This table covers 8 crystals of space group I-4m2. The columns give band gap, density and lattice parameter c, calculated with PBEsol+D3 in GPAW. The mean atomic mass follows directly from the formula. It was not calculated.

```
crystal     mean atomic mass (u)  band gap (eV)  density (g/cm³)  c (Å)
Cd3Te2Se                     112            0.6             6.03  18.61
AlIn2Sb2As                    96            0.2             5.34  18.61
AlIn2As3                      80            0.4             5.18  17.71
AlIn2Sb2P                     89            0.3             5.10  18.41
Ga3As2P                       65            0.9             4.94  16.73
AlGa2As3                      65            0.9             4.78  16.95
GaIn2P3                       65            0.9             4.67  17.17
Si3GeC2                       30            0.0             3.83  14.85
```

Where the mean atomic mass is higher, the lattice parameter c is mostly larger too. 4 crystals contain indium. Their mean lattice parameter c is 17.98 Å. For the others it is 16.79 Å.